# Computed elastic constant C44, elastic constant C12 and density of crystals that contain selenium

The values of elastic constant C44, elastic constant C12 and density in the table come from optB88-vdW calculations in CP2K on 6 crystals that contain selenium.

<table>
<tr><th>crystal</th><th>C44 (GPa)</th><th>C12 (GPa)</th><th>density (g/cm³)</th></tr>
<tr><td>GaInSe2 (R3m)</td><td>9.51</td><td>22.1</td><td>5.048</td></tr>
<tr><td>ZrSe2 (CdI2 type)</td><td>10.28</td><td>24.0</td><td>5.276</td></tr>
<tr><td>SnSe2 (CdI2 type)</td><td>8.76</td><td>26.0</td><td>5.599</td></tr>
<tr><td>BiSbTe2Se (R3m)</td><td>18.13</td><td>18.4</td><td>6.562</td></tr>
<tr><td>Bi2Te2Se (R-3m)</td><td>17.77</td><td>18.7</td><td>7.217</td></tr>
<tr><td>PbSe (rock salt)</td><td>17.26</td><td>11.8</td><td>7.665</td></tr>
</table>

The density reaches its maximum for PbSe (7.665 g/cm³) and its minimum for GaInSe2 (5.048 g/cm³). Where the density is higher, the elastic constant C12 is usually lower. One exception involves SnSe2 and GaInSe2. The density of SnSe2 is higher (5.599 g/cm³ against 5.048 g/cm³), but its elastic constant C12 is higher (26.0 GPa against 22.1 GPa).